Using SevenNet with SevenNet-l3i5, we calculated the formation energy and longitudinal speed of sound of 12 crystals that contain ruthenium. The table summarises these values. The mean atomic mass follows from the formula and does not depend on the calculations.

```
crystal,structure,formation energy (eV/atom),mean atomic mass (u),longitudinal speed of sound (km/s)
BaCuRuAs2,I-4m2,-0.593,90.36,3.68
CoRu2Sn,Pm-3m,0.142,94.95,4.78
PdPt2RuSi4,Pm,-0.636,88.75,4.64
CoNi2Ru,Cc,0.086,69.35,5.81
BaRuBi2,I4/mmm,-0.349,164.09,2.79
CuAgIrRu,P4mm,0.158,116.18,4.63
CoRu3Mo2,Cm,0.023,92.34,5.69
Co3Ru4,R-3m,0.108,83.01,5.93
FeRuSiP,Pm,-0.588,53.99,6.84
KRu2BiO6,Imm2,-1.068,54.62,4.99
Sc2TaNbRu4,P4/mmm,-0.581,96.01,5.19
NiRu3Si3Ge,Pm,-0.511,64.85,5.97
```

There is a general tendency for the mean atomic mass to be lower in crystals whose longitudinal speed of sound is higher. Compare Co3Ru4 with KRu2BiO6. Although the longitudinal speed of sound of Co3Ru4 (5.93 km/s) is higher than that of KRu2BiO6 (4.99 km/s), the mean atomic mass of Co3Ru4 (83.01 u) is higher than that of KRu2BiO6 (54.62 u). A similar case involves Sc2TaNbRu4 and BaCuRuAs2. Comparing the two, Sc2TaNbRu4 has the higher longitudinal speed of sound at 5.19 km/s, whereas BaCuRuAs2 has 3.68 km/s. Even so, the mean atomic mass of Sc2TaNbRu4 is higher than that of BaCuRuAs2, 96.01 u against 90.36 u.